For 11 crystals that contain manganese, the elastic constant C44, transverse speed of sound and elastic constant C11 were calculated with MACE-MPA-0, using MACE, and are collected in the table that follows.

<table>
<tr><th>crystal</th><th>structure</th><th>C44 (GPa)</th><th>transverse speed of sound (km/s)</th><th>C11 (GPa)</th></tr>
<tr><td>Nb2MnB2</td><td>P4/mbm</td><td>214.5</td><td>4.6</td><td>450.81</td></tr>
<tr><td>Mn2ZnAl</td><td>P4/mmm</td><td>118.3</td><td>3.4</td><td>225.01</td></tr>
<tr><td>MnFeCo2Ni4</td><td>P-4m2</td><td>134.0</td><td>3.4</td><td>273.69</td></tr>
<tr><td>MnFe2Ni</td><td>P4/mmm</td><td>130.6</td><td>3.3</td><td>306.79</td></tr>
<tr><td>MnCo6Pt</td><td>Fm-3m</td><td>132.0</td><td>3.0</td><td>251.48</td></tr>
<tr><td>MnCoIrSi</td><td>F-43m</td><td>113.8</td><td>2.5</td><td>270.18</td></tr>
<tr><td>MnCo2Pb</td><td>Heusler</td><td>90.3</td><td>2.4</td><td>201.72</td></tr>
<tr><td>MnCu3</td><td>Cu3Au type</td><td>82.1</td><td>2.4</td><td>148.83</td></tr>
<tr><td>TiMnBiAs</td><td>P3m1</td><td>68.8</td><td>2.3</td><td>113.82</td></tr>
<tr><td>MnCdTeSe</td><td>I-4m2</td><td>16.7</td><td>1.6</td><td>61.28</td></tr>
<tr><td>MnAgPtPb</td><td>F-43m</td><td>17.0</td><td>0.9</td><td>101.72</td></tr>
</table>

The transverse speed of sound ranges from 0.9 km/s for MnAgPtPb to 4.6 km/s for Nb2MnB2. A higher elastic constant C44 is generally accompanied by a higher transverse speed of sound in this table. One exception is MnCo6Pt. Its elastic constant C44 of 132.0 GPa exceeds the 118.3 GPa of Mn2ZnAl, while its transverse speed of sound, at 3.0 km/s, is lower than that of Mn2ZnAl, at 3.4 km/s.